Crystals of space group P6_3/mcm that contain gallium: formation energy, density and lattice parameter a

Below are the formation energy, density and lattice parameter a of 6 crystals of space group P6_3/mcm that contain gallium. The calculations used PET-OMAD-S as implemented in UPET.

| crystal | formation energy (eV/atom) | density (g/cm³) | a (Å) |
|---|---|---|---|
| Sr6GaN5 | −0.71 | 4.52 | 6.617 |
| Sr6GaP5 | −1.03 | 3.35 | 7.582 |
| Sr6GaAs5 | −1.04 | 4.03 | 7.764 |
| Hf5Ga3 | −0.47 | 11.97 | 7.924 |
| Sc5Ga3 | −0.55 | 4.44 | 8.017 |
| Y5Ga3 | −0.52 | 5.37 | 8.528 |

The formation energy ranges from −1.04 eV/atom for Sr6GaAs5 to −0.47 eV/atom for Hf5Ga3. There is a tendency for the formation energy to be higher when the density is higher. Sr6GaN5 and Sc5Ga3 go against this tendency. Sr6GaN5 has the higher density (4.52 g/cm³ against 4.44 g/cm³), yet its formation energy is lower: −0.71 eV/atom against −0.55 eV/atom.